### Bismuth-doped crystals: distance to the site's neighbours, substitution energy and change in volume per atom

Listed: 9 bismuth-doped crystals, with their distance to the site's neighbours, substitution energy and change in volume per atom from SevenNet-0+D3(BJ) calculations in SevenNet 0.13.0.

```
crystal	crystal structure	defect	mean distance to neighbours (Å)	substitution energy (eV)	change in volume (%)
GaIn3TeSe3	P3m1	Bi-doped, cell of 32 atoms	2.89	1.72	2.0
Cd2SeS	Pm	Bi-doped, cell of 32 atoms	2.78	1.75	1.5
TiSn2Se3S3	P3m1	Bi-doped, cell of 36 atoms	2.77	0.99	1.0
ZrHfS4	C2/m	Bi-doped, cell of 36 atoms	2.73	4.28	1.6
CuInS2	I-42d	Bi-doped, cell of 32 atoms	2.68	1.23	1.4
SiS2	P2_1/c	Bi-doped, cell of 36 atoms	2.66	2.05	3.6
WMo3S8	Imm2	Bi-doped, cell of 24 atoms	2.63	4.51	7.8
SnSiO4	Cmmm	Bi-doped, cell of 24 atoms	2.19	5.57	8.8
Si2GeN4	Cc	Bi-doped, cell of 28 atoms	2.13	3.56	4.5
```

Distance to the site's neighbours: maximum 2.89 Å (Bi-doped GaIn3TeSe3), minimum 2.13 Å (Bi-doped Si2GeN4). In most cases, the crystal with the larger change in volume per atom has the smaller distance to the site's neighbours. This does not hold for Bi-doped GaIn3TeSe3 and Bi-doped CuInS2. The change in volume per atom of Bi-doped GaIn3TeSe3, 2.0 %, exceeds the 1.4 % of Bi-doped CuInS2, but the distance to the site's neighbours of Bi-doped GaIn3TeSe3 is larger: 2.89 Å against 2.68 Å.